Computed surface energy and mean nearest-neighbour distance for films with (111) faces

The table brings together 17 films with (111) faces and their surface energy and mean nearest-neighbour distance, every figure the result of a calculation with CHGNet 0.3.0, run in the chgnet package.

```
crystal       crystal structure    film  surface energy (J/m²)  mean nearest-neighbour distance (Å)
Ni3Sn(111)           Cu3Au type   8.5 Å                   1.02                                2.532
Ni(111)                     fcc   4.0 Å                   1.83                                2.440
Ru(111)                     fcc  15.2 Å                   1.63                                2.639
Ni3Pd(111)           Cu3Au type   6.3 Å                   1.44                                2.518
FeNi3(111)           Cu3Au type   6.0 Å                   1.37                                2.478
VPt3(111)            Cu3Au type   8.9 Å                   0.85                                2.633
Cs2PtI6(111)              Fm-3m   6.5 Å                   0.02                                3.007
Ti(111)                     fcc  19.0 Å                   0.61                                2.831
Fe3Ni(111)           Cu3Au type   6.2 Å                   1.12                                2.521
Fe(111)                     bcc  12.2 Å                   1.72                                2.403
Ir(111)                     fcc  11.1 Å                   1.64                                2.695
Pd3Sn(111)           Cu3Au type   6.9 Å                   0.65                                2.805
YSn3(111)            Cu3Au type   8.0 Å                   0.35                                3.244
Co(111)                     fcc   4.0 Å                   1.37                                2.397
ScPt3(111)           Cu3Au type   6.9 Å                   0.96                                2.788
Mo(111)                     bcc  10.0 Å                   2.40                                2.610
Au(111)                     fcc  21.6 Å                   0.36                                2.919
```

A larger mean nearest-neighbour distance tends to go with a lower surface energy in this table. The trend is not without exceptions. The mean nearest-neighbour distance of Mo(111) is larger than that of Co(111), 2.610 Å compared with 2.397 Å, but the surface energy of Mo(111) is higher: 2.40 J/m² against 1.37 J/m². The mean nearest-neighbour distance spans the range from 2.397 Å for Co(111) to 3.244 Å for YSn3(111).